**Calculated minimum direct gap and mean nearest-neighbour distance for crystals that contain sulfur**

The minimum direct gap and mean nearest-neighbour distance shown for the following 10 crystals that contain sulfur were obtained by calculation, with optB86b-vdW as the method and VASP as the code. Unlike the other columns, the mean atomic mass is taken from the formula, not calculated.

```
crystal	structure	minimum direct gap (eV)	mean atomic mass (u)	mean nearest-neighbour distance (Å)
NaCSN	R3m	4.195	20	1.635
BeS	NiAs type	3.566	21	2.313
SnS2	CdI2 type	1.644	61	2.592
MgPbS2	P3m1	1.579	74	2.547
W3MoS8	Imm2	1.532	75	2.413
MoTeS	R3m	1.446	85	2.528
PtS2	CdI2 type	0.698	86	2.403
HfPbSO2	P4/mmm	1.523	90	2.326
Bi4Te3S3	R3m	0.320	131	2.968
Pb4TeSeS2	Pm	0.500	137	2.908
```

On the whole, the mean atomic mass and the minimum direct gap move in opposite directions: a higher mean atomic mass mostly goes with a smaller minimum direct gap. One exception is HfPbSO2. Its mean atomic mass of 90 u is higher than the 85 u of MoTeS, but its minimum direct gap, 1.523 eV, is larger than that of MoTeS, 1.446 eV. Of the crystals listed, 3 contain tellurium. Their mean minimum direct gap is 0.755 eV, compared with 2.105 eV for the others.